Films with (001) faces: calculated surface energy and work function

The table lists the surface energy and work function of 8 films with (001) faces. We calculate all values with PBE in SIESTA.

```
crystal	crystal structure	film	surface energy (J/m²)	work function (eV)
CrTe(001)	rock salt	14.3 Å	0.378	4.1
BaSn(001)	Cmcm	14.2 Å	0.550	2.3
NiPd2IrGe2(001)	P-4m2	19.3 Å	1.199	4.6
TiAl2(001)	I4_1/amd	18.1 Å	1.670	4.0
Ti2N(001)	I4_1/amd	11.1 Å	1.992	3.2
MoSi2(001)	I4/mmm	11.8 Å	2.420	4.4
TiSi(001)	Pnma	12.5 Å	2.512	3.8
HfTa2C3(001)	Immm	14.4 Å	3.711	3.9
```

The surface energy and the work function show no clear relation in this table. The table spans work function values between 2.3 eV, for BaSn(001), and 4.6 eV, for NiPd2IrGe2(001).